For this numerical experiment the work function and density of states near the Fermi level of 6 films that contain iridium were calculated with PBE, using VASP 6.6.1, and the results are collected in the following table. As a preliminary step, the crystal structures had been relaxed with PBEsol, and these structures were then used unchanged.

\begin{tabular}{lrrrr}
\hline
crystal & crystal structure & film & work function (eV) & DOS within 0.2 eV of the Fermi level (states/eV per atom) \\
\hline
IrO2(100) & rutile & 6.7 Å & 6.2 & 0.784 \\
PtIr(010) & Pmmn & 5.8 Å & 5.5 & 1.522 \\
RhIr3(100) & I4/mmm & 5.7 Å & 5.3 & 1.318 \\
CuIr(11-20) & WC type & 6.6 Å & 4.7 & 1.236 \\
Ti2PtIrSi4(100) & – & 8 Å, Pt at the surface & 4.4 & 0.578 \\
Zr2Al3Ir5(110) & – & 11 Å, Zr at the surface & 3.8 & 0.489 \\
\hline
\end{tabular}

At the upper end of the work function values stands IrO2(100) with 6.2 eV, and at the lower end stands Zr2Al3Ir5(110) with 3.8 eV. As a rule, though not without exceptions, the crystals with a larger work function are also those with a higher density of states near the Fermi level. Not all crystals follow the trend, as IrO2(100) and RhIr3(100) show. The work function is larger for IrO2(100) (6.2 eV versus 5.3 eV), but the density of states near the Fermi level of IrO2(100), 0.784 states/eV per atom, is lower than that of RhIr3(100), 1.318 states/eV per atom.